Below are 8 crystals that contain selenium. For each one the table gives the c/a ratio, density and band gap, as calculated with r2SCAN+rVV10 in the unnamed code.

| crystal | c/a | density (g/cm³) | band gap (eV) |
|---|---|---|---|
| PtSe2 (CdI2 type) | 1.41 | 9.25 | 0.00 |
| PtSe2 (2H-MoS2 type) | 3.13 | 9.33 | 0.00 |
| MoSe2 (2H-MoS2 type) | 3.96 | 6.80 | 0.98 |
| WSe2 (2H-MoS2 type) | 3.98 | 9.16 | 1.12 |
| InSe (P6_3/mmc) | 4.21 | 5.44 | 0.85 |
| GaSe (P6_3/mmc) | 4.29 | 5.02 | 1.47 |
| Bi2Se3 (tetradymite) | 7.06 | 7.49 | 0.60 |
| Bi2Te2Se (R-3m) | 7.17 | 7.57 | 0.51 |

There is a general tendency for the density to be lower in crystals whose band gap is larger. Exceptions exist. Take WSe2: its band gap, 1.12 eV, is larger than that of InSe, 0.85 eV. Yet its density, 9.16 g/cm³, is higher than that of InSe, 5.44 g/cm³.